## How crystals that contain aluminium compare in densities of states near the Fermi level

For 10 crystals that contain aluminium, we calculated the densities of states near the Fermi level with MS2, using VASP 6.6.1, and gathered the results in the table. For the geometry, an earlier relaxation with PBE was used. One property here is not a result of the calculations at all: the mean atomic mass follows from the formula alone.

| crystal | DOS within 0.2 eV of the Fermi level (states/eV per atom) | mean atomic mass (u) |
|---|---|---|
| LuAl2 (cubic Laves) | 0.6 | 76 |
| AlCo2Ag (P-6m2) | 0.5 | 63 |
| AlCo2Cu (P-6m2) | 0.4 | 52 |
| ZrAlSiC (R3m) | 0.4 | 40 |
| Zr4AlInC2 (P-6m2) | 0.3 | 66 |
| AlCu2Ag (Cmmm) | 0.3 | 65 |
| TaAlSiC (R3m) | 0.3 | 62 |
| Sc2AlGaP4 (P4/mmm) | 0.2 | 39 |
| ScAl2As3 (P-6m2) | 0.2 | 54 |
| AlB4Sb5 (R3m) | 0.1 | 68 |

No crystal in the table exceeds the density of states near the Fermi level of LuAl2, at 0.6 states/eV per atom, and none falls below that of AlB4Sb5, at 0.1 states/eV per atom. Sorting the crystals by mean atomic mass does not bring any clear order to their densities of states near the Fermi level.